# Crystals that contain tungsten, with calculated longitudinal speed of sound, Young's modulus, volume per atom and Debye temperature

Using UPET 0.3.1 and PET-OMat-S, the longitudinal speed of sound, Young's modulus, volume per atom and Debye temperature were calculated for 10 crystals that contain tungsten. The results are tabulated below.

| crystal | structure | longitudinal speed of sound (km/s) | Young's modulus (GPa) | volume per atom (Å³) | elastic Debye temperature (K) |
|---|---|---|---|---|---|
| NiW3 | Cu3Au type | 4.6 | 176 | 14.88 | 263 |
| HfVW2Si4 | Pmm2 | 5.2 | 171 | 15.33 | 346 |
| Fe7Ni2W | Amm2 | 5.1 | 167 | 11.82 | 372 |
| HfNbW2C3 | R3m | 5.5 | 250 | 12.38 | 388 |
| Zr2HfNbW4Si8 | Pm | 5.7 | 230 | 15.59 | 409 |
| TiNbCo8W2 | P3m1 | 5.5 | 255 | 12.21 | 429 |
| Ta5WC2N4 | Cm | 6.2 | 438 | 11.62 | 517 |
| Ta2WMoC4 | Amm2 | 6.6 | 468 | 11.00 | 563 |
| NbAl10W | P312 | 7.0 | 214 | 15.83 | 570 |
| W3Mo2Si10 | C2/m | 7.1 | 383 | 13.63 | 603 |

The Debye temperature is highest for W3Mo2Si10 and lowest for NiW3, with values of 603 K and 263 K respectively. Crystals with a higher Debye temperature tend to have a higher longitudinal speed of sound as well, although the trend is not without exceptions. The trend does not hold for Fe7Ni2W and HfVW2Si4. Although the Debye temperature of Fe7Ni2W is higher (372 K compared with 346 K), its longitudinal speed of sound of 5.1 km/s is lower than the 5.2 km/s of HfVW2Si4.